# Density and mean nearest-neighbour distance across a set of crystals that contain silicon

Using the unnamed code with LDA, the density and mean nearest-neighbour distance were calculated for 12 crystals that contain silicon. The table below shows what came out. The mean atomic mass in the table comes from the formula of each crystal, not from the calculations.

```
crystal,structure,mean atomic mass (u),density (g/cm³),mean nearest-neighbour distance (Å)
In2CdSiO6,P-6m2,46.6,6.334,1.9194
Si2GeC,P6_3mc,35.2,3.970,2.0200
Si12Sn3C,I-4m2,44.1,3.578,2.2582
CoNi3Si8,Imma,38.3,5.079,2.2874
Ni2PtSi3,P-4m2,66.1,8.302,2.3126
ZrSiGe2S8,C2/m,43.4,3.900,2.3155
NiPtSi2,Pmn2_1,77.5,9.769,2.3259
SiGe,wurtzite,50.4,4.031,2.3755
Pt7Si2Ge2,P3m1,142.5,15.058,2.4324
TaVSi4,P2,57.4,7.223,2.4842
Hf4W3MoSi8,Pm,99.1,10.961,2.4981
SiSn,R3m,73.4,4.652,2.5029
```

- The crystal with the largest mean nearest-neighbour distance is SiSn (2.5029 Å), and the one with the smallest mean nearest-neighbour distance is In2CdSiO6 (1.9194 Å).
- Comparing any two crystals in the table, the one with the larger mean nearest-neighbour distance will usually have the higher mean atomic mass too. This is a general pattern rather than a rule without exceptions.
- One exception is given by CoNi3Si8 and In2CdSiO6, with values of mean nearest-neighbour distance of 2.2874 Å and 1.9194 Å and values of mean atomic mass of 38.3 u and 46.6 u. Here the crystal with the larger mean nearest-neighbour distance, CoNi3Si8, has the lower mean atomic mass.

These results say nothing about whether each crystal can be made in practice. A few of them exist only on paper.